Lattice parameter c, minimum direct gap and volume per atom, computed for crystals of space group R-3m that contain tellurium

We calculated lattice parameter c, minimum direct gap and volume per atom for 6 crystals of space group R-3m that contain tellurium with HSE06, using VASP 6.6.1, and put the results in the table below. Just to be clear, the mean atomic mass comes from the formula, not from the calculations.

<table>
<tr><th>crystal</th><th>mean atomic mass (u)</th><th>c (Å)</th><th>minimum direct gap (eV)</th><th>volume per atom (Å³)</th></tr>
<tr><td>ScAuTe2</td><td>124</td><td>24.796</td><td>1.6</td><td>32.9</td></tr>
<tr><td>Sr2TeS</td><td>84</td><td>22.198</td><td>3.1</td><td>32.2</td></tr>
<tr><td>Ca2TeS</td><td>60</td><td>21.073</td><td>3.1</td><td>27.6</td></tr>
<tr><td>BaSrTe2</td><td>120</td><td>23.798</td><td>3.0</td><td>40.5</td></tr>
<tr><td>AuIrTe2</td><td>161</td><td>23.230</td><td>2.0</td><td>27.1</td></tr>
<tr><td>Mg2TeS</td><td>52</td><td>19.328</td><td>1.8</td><td>21.6</td></tr>
</table>

In most cases, a crystal with a larger lattice parameter c also has a higher mean atomic mass. One exception is ScAuTe2 against AuIrTe2: ScAuTe2 has the larger lattice parameter c (24.796 Å versus 23.230 Å), but its mean atomic mass is lower, 124 u versus 161 u. Take the 3 crystals that contain sulfur: mean lattice parameter c 20.866 Å. The others: mean lattice parameter c 23.941 Å.